The table we put together listed the outward shift of the neighbours, gap between filled and empty levels and defect formation energy of 14 point defects in crystals that contain magnesium, all calculated with PBEsol in the unnamed code.

```
crystal       crystal structure                                                                        defect  mean outward shift of neighbours (Å)  gap between filled and empty levels (eV)  defect formation energy (eV)
Mg3Cd3Te2S4                  Pm                                    Te vacancy (site 1 of 2), cell of 47 atoms                                -0.319                                      1.16                          1.96
Mg2Zn5O7                    R3m                                     O vacancy (site 1 of 7), cell of 41 atoms                                -0.074                                      0.63                          5.32
MgZnCd2S4                  P3m1                           S vacancy (next to 1 Mg and 3 Zn), cell of 31 atoms                                -0.041                                      1.13                          3.88
MgZn2O3                   I-4m2  Mg-on-Zn antisite, −2.4% biaxial strain in the (001) plane, cell of 30 atoms                                -0.005                                      1.53                         -2.35
NaMgF3                     Pnma                                     F vacancy (3-fold site), cell of 39 atoms                                 0.011                                      0.66                          6.65
MgZnSiO4                   Imma                                           Si-on-Mg antisite, cell of 28 atoms                                 0.013                                      0.95                          4.63
MgS                      P6_3mc                                    Mg vacancy (site 1 of 4), cell of 47 atoms                                 0.028                                      0.07                          6.25
MgSiO3                      R3c                                           Si-on-Mg antisite, cell of 40 atoms                                 0.053                                      2.34                          5.53
MgAg2GeTe4                I-42m                                           Mg-on-Ge antisite, cell of 32 atoms                                 0.120                                      0.00                         -0.65
Mg4Hg2Te3Se3               P3m1                             Te-on-Se antisite (site 1 of 3), cell of 48 atoms                                 0.127                                      0.00                          0.33
MgNiO3                      R-3                                           Mg-on-Ni antisite, cell of 40 atoms                                 0.138                                      0.00                         -1.00
Na4Mg4Sb3P                   Cm                                            Sb-on-P antisite, cell of 48 atoms                                 0.157                                      0.51                          0.05
MgZnO2                     Cmmm                                                  Zn vacancy, cell of 31 atoms                                 0.261                                      0.00                          6.02
MgV2O6                     Amm2                                     O vacancy (1-fold site), cell of 35 atoms                                 0.695                                      0.00                          3.70
```

Crystals whose outward shift of the neighbours was larger usually had a gap between filled and empty levels that was smaller, with some exceptions. An exception we marked was the Si-on-Mg antisite in MgSiO3. Its outward shift of the neighbours of 0.053 Å was larger than the -0.074 Å of the O vacancy in Mg2Zn5O7, but its gap between filled and empty levels of 2.34 eV came out larger than the 0.63 eV of the O vacancy in Mg2Zn5O7. We treated the defects as neutral. Their energies assumed that atoms were exchanged with the pure elements.